Computed transverse speed of sound, mean nearest-neighbour distance and density for crystals of space group P4/mmm

This entry records the transverse speed of sound, mean nearest-neighbour distance and density of 9 crystals of space group P4/mmm. The values came from PBEsol calculations run in the unnamed code.

| crystal | transverse speed of sound (km/s) | mean nearest-neighbour distance (Å) | density (g/cm³) |
|---|---|---|---|
| Ca3ZnO4 | 4.33 | 2.21 | 4.097 |
| GaPd5P | 2.68 | 2.49 | 10.378 |
| TiAl5Rh | 4.02 | 2.57 | 4.271 |
| TiTaIr2 | 2.54 | 2.68 | 16.872 |
| Re3W | 2.49 | 2.69 | 20.667 |
| NiPd2Sn | 2.57 | 2.75 | 11.032 |
| Ta3Mo | 1.96 | 2.80 | 15.624 |
| Sc2AlGa | 3.03 | 2.88 | 4.202 |
| Cs2PtI4 | 1.03 | 2.97 | 4.729 |

The table showed a tendency for the density to be lower in crystals whose transverse speed of sound was higher. One case ran the other way: TiTaIr2, with the higher transverse speed of sound (2.54 km/s against 1.03 km/s for Cs2PtI4), had a density of 16.872 g/cm³, higher than the 4.729 g/cm³ of Cs2PtI4. Ca3ZnO4 came out with the highest transverse speed of sound (4.33 km/s), while Cs2PtI4 had the lowest transverse speed of sound (1.03 km/s).